Calculation setup: HSE06, code unnamed. The table gives minimum optical phonon frequency, mean nearest-neighbour distance and minimum direct gap for 10 crystals of three elements.

| crystal | min. optical phonon at Γ (cm⁻¹) | mean nearest-neighbour distance (Å) | minimum direct gap (eV) |
|---|---|---|---|
| AlWS4 (C2/m) | 83.09 | 2.3116 | 1.125 |
| Bi2SO2 (Pnnm) | 17.15 | 2.3504 | 2.103 |
| LiNbO2 (P6_3/mmc) | 68.46 | 2.1140 | 2.450 |
| BaCu2O2 (I4_1/amd) | 59.34 | 1.9934 | 2.606 |
| Mg3CdTe4 (P-43m) | 47.13 | 2.8039 | 2.702 |
| CuBiO2 (R-3m) | -48.97 | 1.9603 | 2.993 |
| AlCuS2 (I-42d) | 79.23 | 2.2804 | 3.146 |
| CsSnBr3 (Pnma) | -48.32 | 3.0467 | 3.393 |
| MgZrN2 (P3m1) | 155.87 | 2.0815 | 4.184 |
| MgHfN2 (P3m1) | 146.15 | 2.0743 | 4.441 |

Sorted by minimum optical phonon frequency, the minimum direct gap values are scattered without a clear pattern. 3 of the crystals contain magnesium. Their mean minimum direct gap is 3.776 eV, compared with 2.545 eV for the rest. The minimum direct gap of MgHfN2 is the largest in the set (4.441 eV), and that of AlWS4 is the smallest (1.125 eV). Negative entries in the phonon table are imaginary frequencies, printed with a minus sign by convention. They mean the structure is not stable in this form.